### Table of mean nearest-neighbour distance and formation energy for crystals of space group Fm-3m that contain tin

For 12 crystals of space group Fm-3m that contain tin, we calculated the mean nearest-neighbour distance and formation energy with PBEsol in VASP, and the results are listed in the table. The mean atomic mass in the table is not a calculated result. It follows directly from the chemical formula.

```
crystal,mean nearest-neighbour distance (Å),mean atomic mass (u),formation energy (eV/atom)
Al2SnPbO6,2.023,48,-1.93
SnAsO3,2.071,48,-1.05
Mg2ZrSnO6,2.173,35,-2.12
HfNbSn2O6,2.178,60,-2.25
Ca2ZrSnO6,2.191,39,-2.74
Sr2ZrSnO6,2.212,48,-2.86
ZrSnPb2O6,2.217,72,-2.02
Ba2ZrSnO6,2.244,58,-2.91
Sc6TlSnB2,2.500,61,-0.52
Sc6InSnB2,2.501,52,-0.53
Pd3Sn,2.735,109,-0.48
Ge3Sn,2.973,84,0.25
```

In most cases, going to a crystal with a higher mean atomic mass also brings a larger mean nearest-neighbour distance. ZrSnPb2O6 and Sc6InSnB2 run against this: ZrSnPb2O6 has the higher mean atomic mass (72 u against 52 u), yet its mean nearest-neighbour distance is smaller (2.217 Å against 2.501 Å). Here is a further case. Compare Al2SnPbO6, whose mean atomic mass is 48 u, with Mg2ZrSnO6, whose mean atomic mass is 35 u. Although Al2SnPbO6 has the higher mean atomic mass, its mean nearest-neighbour distance of 2.023 Å is smaller than the 2.173 Å found for Mg2ZrSnO6. Here is a clean trend down a group: Mg2ZrSnO6 2.173 Å, Ca2ZrSnO6 2.191 Å, Sr2ZrSnO6 2.212 Å, Ba2ZrSnO6 2.244 Å. The mean nearest-neighbour distance rises with each step. The mean nearest-neighbour distance runs from 2.023 Å for Al2SnPbO6 up to 2.973 Å for Ge3Sn.